Computed mean nearest-neighbour distance, surface energy and electron affinity, films that contain antimony

We calculate the mean nearest-neighbour distance, surface energy and electron affinity of 15 films that contain antimony with PBE, using VASP, and collect the results in the table below.

| crystal | crystal structure | film | mean nearest-neighbour distance (Å) | surface energy (J/m²) | electron affinity (eV) |
|---|---|---|---|---|---|
| Ba2AlSb(010) | Amm2 | 5.2 Å | 3.07 | 0.567 | 2.29 |
| Ba2AgSb(110) | Heusler | 11.8 Å | 3.53 | 0.420 | 2.70 |
| BaMg2Sb2(10-11) | P-3m1 | 7.4 Å | 2.91 | 0.632 | 3.55 |
| In3SbAsN(11-20) | P3m1 | 4.2 Å | 2.41 | 0.140 | 3.87 |
| Al2Ga3Sb5(100) | I-4m2 | 4.4 Å | 2.64 | 0.401 | 3.95 |
| GeSnSb2Te5(010) | Cm | 12.4 Å | 2.85 | 0.117 | 4.01 |
| Al2InSb3(010) | Imm2 | 13.5 Å | 2.72 | 0.532 | 4.03 |
| ZnSb(010) | Pbca | 11.7 Å | 2.65 | 0.321 | 4.03 |
| In3Sb2As(100) | I-4m2 | 6.9 Å | 2.78 | 0.397 | 4.31 |
| Al2SbAs(100) | P-4m2 | 10.6 Å | 2.55 | 0.593 | 4.39 |
| Ga2InSb2As(11-20) | P3m1 | 6.6 Å | 2.62 | 0.383 | 4.43 |
| Al4SbAs2P(11-20) | P3m1 | 6.1 Å | 2.44 | 0.596 | 4.49 |
| CoSbS(001) | P2_13 | 11.7 Å | 2.32 | 0.836 | 4.54 |
| Al2InSb2As(11-20) | P3m1 | 6.6 Å | 2.63 | 0.455 | 4.68 |
| Ga5SbP4(100) | Imm2 | 6.0 Å | 2.40 | 0.669 | 4.79 |

At the top of the range for mean nearest-neighbour distance stands Ba2AgSb(110) with 3.53 Å. At the bottom stands CoSbS(001) with 2.32 Å. The table shows a tendency for mean nearest-neighbour distance to fall where electron affinity rises. The tendency does not hold for In3Sb2As(100) and In3SbAsN(11-20). With 4.31 eV against 3.87 eV, In3Sb2As(100) has the larger electron affinity, yet its mean nearest-neighbour distance (2.78 Å) is larger than that of In3SbAsN(11-20) (2.41 Å).